Computed maximum zone-centre phonon frequency without LO shift, Debye temperature and bulk modulus for crystals that contain titanium

What follows is a table of 16 crystals that contain titanium with their maximum zone-centre phonon frequency without LO shift, Debye temperature and bulk modulus, each value calculated with PET-OMat-S in UPET 0.3.1.

```
crystal,structure,"max. phonon at Γ, no LO shift (cm⁻¹)",elastic Debye temperature (K),bulk modulus (GPa)
BaTiAg2S4,I222,398.6,205.1,35.52
TiTaW2,P4/mmm,246.8,209.1,204.96
TiSnO4,Cmmm,734.9,602.1,187.17
Sc2TiNbAg4,Pmm2,207.6,263.9,93.66
Ti2VCN2,I4/mmm,659.6,877.4,268.10
Zr2TiMoB8,Pmmm,790.1,914.1,249.08
Ti2TaWN2,P4mm,544.0,417.4,210.97
Ti3NbCo12,Cmmm,278.7,485.5,186.32
ZrTi2Mo2N5,C2/m,670.3,546.3,263.33
HfTiSi4,F222,383.8,511.2,133.89
Ti2NiRu,P4/mmm,332.7,389.8,174.90
Hf2TiNbN4,Pmmm,553.3,529.2,275.15
TiMoHN,R3m,944.4,646.1,247.15
Ti2CuMo,P4/mmm,283.4,312.6,138.66
TiMnSi2,P2_1,455.7,533.1,138.18
TiTaO4,Pnc2,709.3,484.3,202.10
```

TiMoHN comes out with the highest maximum zone-centre phonon frequency without LO shift in the table (944.4 cm⁻¹), and Sc2TiNbAg4 with the lowest maximum zone-centre phonon frequency without LO shift (207.6 cm⁻¹). The maximum zone-centre phonon frequency without LO shift and the Debye temperature broadly go together here, so that a higher maximum zone-centre phonon frequency without LO shift usually comes with a higher Debye temperature. Not every pair fits, though. BaTiAg2S4 has a maximum zone-centre phonon frequency without LO shift of 398.6 cm⁻¹ and Ti3NbCo12 one of 278.7 cm⁻¹, so BaTiAg2S4 is the one with the higher maximum zone-centre phonon frequency without LO shift, and still its Debye temperature of 205.1 K is lower than the 485.5 K of Ti3NbCo12. For Ti2VCN2 and ZrTi2Mo2N5 the maximum zone-centre phonon frequency without LO shift is nearly the same, 659.6 cm⁻¹ against 670.3 cm⁻¹, whereas the Debye temperature differs markedly, 877.4 K against 546.3 K. Averaged over the 5 crystals that contain nitrogen, the maximum zone-centre phonon frequency without LO shift is 674.3 cm⁻¹, compared with 438.3 cm⁻¹ for the rest.